A look at the lattice parameter a and band gap of crystals with the half-Heusler structure

I ran AM05 calculations in Quantum ESPRESSO for 10 crystals with the half-Heusler structure, and the table collects the resulting lattice parameter a and band gap. No calculation lies behind the mean atomic mass. The formula fixes it.

| crystal | a (Å) | band gap (eV) | mean atomic mass (u) |
|---|---|---|---|
| PbClF | 6.537 | 3.8 | 87.22 |
| ZnHgAs | 6.408 | 0.0 | 113.63 |
| ZrCoBi | 6.130 | 1.0 | 119.71 |
| ZrCoSb | 6.012 | 1.1 | 90.64 |
| ZnAgP | 5.893 | 0.0 | 68.07 |
| LiZnAs | 5.883 | 0.7 | 49.08 |
| TiPdSi | 5.808 | 0.8 | 60.79 |
| SrHF | 5.797 | 4.5 | 35.88 |
| ZrCoAs | 5.762 | 1.2 | 75.03 |
| LiZnP | 5.673 | 1.2 | 34.43 |

The lattice parameters a range from 5.673 Å for LiZnP up to 6.537 Å for PbClF. Crystals with a larger lattice parameter a mostly turn out to have a higher mean atomic mass as well. LiZnAs and ZrCoAs break the pattern. With 5.883 Å, LiZnAs has the larger lattice parameter a (against 5.762 Å for ZrCoAs), while its mean atomic mass of 49.08 u is lower than the 75.03 u of ZrCoAs. Consider ZrCoAs 5.762 Å, ZrCoSb 6.012 Å, ZrCoBi 6.130 Å. Each step swaps one element for the next one down its group, and each step brings a rise in lattice parameter a.